For 11 crystals that contain lanthanum, the density of states near the Fermi level, maximum atomic spin moment and degree of spin polarisation near the Fermi level below were calculated with PBEsol in FLEUR. Before these calculations, each structure was relaxed with PBE. Unlike the other columns, the mean atomic mass follows directly from the formula.

| crystal | structure | DOS within 0.2 eV of the Fermi level (states/eV per atom) | max. spin moment of an atom (μB) | mean atomic mass (u) | degree of spin polarisation (%) |
|---|---|---|---|---|---|
| LaCo2P2 | I4/mmm | 0.7 | 0.454 | 64 | 34.22 |
| LaNi5 | P6/mmm | 1.1 | 0.334 | 72 | 30.00 |
| LaFeSi | I4_1md | 1.3 | 1.700 | 74 | 42.23 |
| LaMn2Ge2 | I4/mmm | 0.7 | 2.118 | 79 | 32.02 |
| La2FeMoSi2 | P-4m2 | 1.2 | 2.081 | 81 | 23.19 |
| LaCrSbO | P4/nmm | 0.5 | 2.566 | 82 | 30.70 |
| LaMnSbO | P4/nmm | 0.7 | 3.464 | 83 | 11.12 |
| LaFePtSn2 | I-4m2 | 0.9 | 2.478 | 125 | 47.19 |
| La2FeMoPb2 | P-4m2 | 1.4 | 2.317 | 141 | 23.74 |
| LaNd | R-3m | 7.9 | 3.518 | 142 | 82.69 |
| LaSm | R-3m | 5.0 | 5.808 | 145 | 69.78 |

Where the mean atomic mass is higher, the maximum atomic spin moment is mostly larger as well. Compare La2FeMoPb2 and LaCrSbO: the mean atomic mass is 141 u against 82 u, the maximum atomic spin moment 2.317 μB against 2.566 μB, so La2FeMoPb2 combines a higher mean atomic mass with a maximum atomic spin moment that is smaller.